Listed below are 11 nitrogen vacancies with their defect formation energy and maximum gap near the Fermi level. All values were calculated with PBEsol, using ABINIT 10.8.3.

| crystal | crystal structure | defect | defect formation energy (eV) | max. gap near the Fermi level (eV) |
|---|---|---|---|---|
| ScAlGa3InN6 | R3 | N vacancy (next to 3 Ga and 1 In), cell of 23 atoms | 2.880 | 1.93 |
| Al2GaN3 | P3m1 | N vacancy (next to 1 Al and 3 Ga), cell of 23 atoms | 3.810 | 1.70 |
| ScInN2 | R-3m | N vacancy, +1.6% biaxial strain in the (0001) plane, cell of 27 atoms | 2.869 | 1.50 |
| Si3Ge3N8 | Pm | N vacancy (site 4 of 8), cell of 27 atoms | 4.552 | 1.32 |
| Zr3Si3N8 | R3 | N vacancy (next to 3 Si), cell of 27 atoms | 4.666 | 1.13 |
| Ge2SiN4 | Cc | N vacancy (site 2 of 4), cell of 27 atoms | 3.487 | 0.93 |
| Sc3AlIn3N7 | Cm | N vacancy (next to 2 Al, 3 In and 1 Sc), cell of 27 atoms | 2.491 | 0.69 |
| Y2Sc3AlN6 | Cm | N vacancy (next to 1 Sc and 4 Y), cell of 35 atoms | 3.158 | 0.39 |
| Sc5InN6 | P2/m | N vacancy (site 1 of 4), cell of 23 atoms | 2.390 | 0.34 |
| B2PN | R3m | N vacancy, cell of 51 atoms | 2.072 | 0.34 |
| SiGe3Sn2N8 | Cm | N vacancy (site 5 of 6), cell of 27 atoms | 1.952 | 0.29 |

The tendency is for the maximum gap near the Fermi level to be larger in crystals whose defect formation energy is higher. Not every pair follows the tendency. The N vacancy in Zr3Si3N8 has a higher defect formation energy than the N vacancy in ScAlGa3InN6 (4.666 eV and 2.880 eV), but its maximum gap near the Fermi level is smaller (1.13 eV and 1.93 eV). Among the crystals, the 4 that contain silicon average 3.664 eV in defect formation energy. The others average 2.810 eV. The energies refer to neutral defects and to exchange of atoms with the pure elements.